### Crystals that contain phosphorus and their mean nearest-neighbour distance, formation energy, effective hole mass and Young's modulus

The calculations cover 9 crystals that contain phosphorus. They were run with r2SCAN+D3(BJ)-ATM in the unnamed plane-wave code. The table collects the resulting mean nearest-neighbour distance, formation energy, effective hole mass and Young's modulus.

```
crystal       structure  mean nearest-neighbour distance (Å)  formation energy (eV/atom)  hole mass (mₑ)  Young's modulus (GPa)
In4SbP3           P-43m                                 2.60                       -0.28             0.1                     78
Al2In2SbAsP2       Pmm2                                 2.48                       -0.40             0.2                     91
Al2InSbP2          P3m1                                 2.43                       -0.41             0.3                     95
AlGa2As2P          P3m1                                 2.40                       -0.52             0.2                    124
Al6As5P            P31m                                 2.42                       -0.62             0.4                    113
Al3As2P          Cmc2_1                                 2.39                       -0.64             0.4                    116
Al3AsP2          Cmc2_1                                 2.38                       -0.68             0.4                    122
Al3AsP2            P3m1                                 2.38                       -0.68             0.3                    125
AsPO4              Cmcm                                 1.62                       -1.69             0.6                    126
```

Of all crystals in the table, AsPO4 has the highest Young's modulus, at 126 GPa. The lowest Young's modulus belongs to In4SbP3, at 78 GPa. Crystals with a larger mean nearest-neighbour distance mostly have a lower Young's modulus. This is a tendency, not a strict rule. One exception is AlGa2As2P against Al3As2P. AlGa2As2P has the larger mean nearest-neighbour distance (2.40 Å against 2.39 Å). Yet its Young's modulus is higher: 124 GPa against 116 GPa. Among the crystals that contain indium, 3 in all, the mean Young's modulus is 88 GPa. Among the remaining ones it is 121 GPa. For Al2InSbP2 and AlGa2As2P, the mean nearest-neighbour distance nearly matches, at 2.43 Å and 2.40 Å. The Young's modulus clearly does not, at 95 GPa and 124 GPa. Keep one limit in mind. Such calculations cannot show that every crystal here can be made. Some have only been described on paper.